## Table of lattice thermal conductivity at 300 K and refractive index for crystals of three elements

Each row holds one of 8 crystals of three elements. The columns give lattice thermal conductivity at 300 K and refractive index. The values come from calculations with r2SCAN in the unnamed code.

<table>
<tr><th>crystal</th><th>lattice thermal conductivity at 300 K (W/(m K))</th><th>long-wavelength refractive index</th></tr>
<tr><td>AlGa4P5 (I-4m2)</td><td>50.2</td><td>2.99</td></tr>
<tr><td>AlGa4N5 (I-4m2)</td><td>114.9</td><td>2.28</td></tr>
<tr><td>GaAlN2 (Pmc2_1)</td><td>137.8</td><td>2.18</td></tr>
<tr><td>KTaO3 (Cmmm)</td><td>6.9</td><td>2.10</td></tr>
<tr><td>YTaO4 (C2/c)</td><td>5.5</td><td>2.07</td></tr>
<tr><td>GeSnO4 (I4_1md)</td><td>17.3</td><td>2.03</td></tr>
<tr><td>KTaO3 (R-3)</td><td>4.5</td><td>1.83</td></tr>
<tr><td>RbZnF3 (cubic perovskite)</td><td>3.6</td><td>1.55</td></tr>
</table>

A higher lattice thermal conductivity at 300 K mostly goes with a higher refractive index. This is a tendency, not a strict rule. Compare GaAlN2 with AlGa4P5. The lattice thermal conductivity at 300 K of GaAlN2 is higher: 137.8 W/(m K) against 50.2 W/(m K). The refractive index of GaAlN2 is lower: 2.18 against 2.99. The lattice thermal conductivity at 300 K is highest for GaAlN2 (137.8 W/(m K)). It is lowest for RbZnF3 (3.6 W/(m K)). Crystals that contain gallium number 3. Their lattice thermal conductivity at 300 K averages 101.0 W/(m K). The rest average 7.6 W/(m K).